Crystals of space group P-3m1, calculated band gaps

The band gaps shown here for 11 crystals of space group P-3m1 are calculated values. The unnamed code was used, with HSE06 as the method. Prior to these calculations, the structures were relaxed with r2SCAN. The mean atomic mass is derived from the formula of each crystal rather than calculated.

```
crystal     mean atomic mass (u)  band gap (eV)
Zr2WN3                     68.05            0.0
HfW2C3                     97.03            0.0
Hf3C2N                     95.58            0.0
NiAuSn2                   123.27            0.0
Hf2GeN4                    69.38            1.2
MgZn2N2                    36.62            1.5
Ba2CaTi3O9                 40.16            3.3
Hf2CN4                     60.72            3.5
ScInW2O8                   54.62            4.4
Ba2CaZr3O9                 48.83            4.7
Ba2CaHf3O9                 66.28            5.2
```

Crystals with a larger band gap tend to have a lower mean atomic mass. Ba2CaHf3O9 and MgZn2N2 go against this. Although the band gap of Ba2CaHf3O9 (5.2 eV) is larger than that of MgZn2N2 (1.5 eV), a higher mean atomic mass is obtained for Ba2CaHf3O9: 66.28 u against 36.62 u. The 4 crystals that contain oxygen have a mean band gap of 4.4 eV, the others one of 0.9 eV. The band gap increases at every step down the group in the series Ba2CaTi3O9 3.3 eV, Ba2CaZr3O9 4.7 eV, Ba2CaHf3O9 5.2 eV.